**Crystals that contain titanium and their effective hole mass, band gap and volume per atom**

This table covers 12 crystals that contain titanium. It gives their effective hole mass, band gap and volume per atom, calculated with LAK. The program was VASP. The mean atomic mass is taken directly from the formula.

\begin{tabular}{lrrrrr}
\hline
crystal & structure & hole mass (mₑ) & mean atomic mass (u) & band gap (eV) & volume per atom (Å³) \\
\hline
BaTiO3 & P3m1 & 3.38 & 46.6 & 2.36 & 14.21 \\
TiSi2O6 & C2 & 2.78 & 22.2 & 4.80 & 14.20 \\
ZrTiPb2O6 & Imm2 & 0.58 & 64.9 & 2.95 & 13.90 \\
HfTiPb2O6 & P4mm & 0.59 & 73.7 & 3.00 & 13.85 \\
HfTiPb2O6 & Imm2 & 0.57 & 73.7 & 2.93 & 13.61 \\
BaSrHfTiO6 & F-43m & 1.26 & 54.7 & 3.01 & 13.54 \\
HfTi2SiC4 & P3m1 & 1.55 & 43.8 & 1.20 & 13.35 \\
KScTi2O6 & Pmm2 & 2.21 & 27.6 & 3.45 & 12.73 \\
TiSn3O8 & I-42m & 2.07 & 44.3 & 2.84 & 11.24 \\
SrTiAl2O6 & R32 & 1.38 & 28.5 & 2.04 & 10.26 \\
HfTiO4 & R-3m & 0.66 & 48.4 & 2.05 & 10.17 \\
Ti2SiGeO8 & C2/m & 1.79 & 27.0 & 1.70 & 9.71 \\
\hline
\end{tabular}

There is a negative tendency. Where the effective hole mass is larger, the mean atomic mass is mostly lower. An exception: BaTiO3 has a larger effective hole mass than Ti2SiGeO8 (3.38 mₑ against 1.79 mₑ). Its mean atomic mass is higher all the same (46.6 u against 27.0 u). The largest effective hole mass belongs to BaTiO3, at 3.38 mₑ. The smallest effective hole mass belongs to HfTiPb2O6 (Imm2), at 0.57 mₑ. Crystals that contain lead: 3 entries, mean effective hole mass 0.58 mₑ. All others: mean effective hole mass 1.90 mₑ.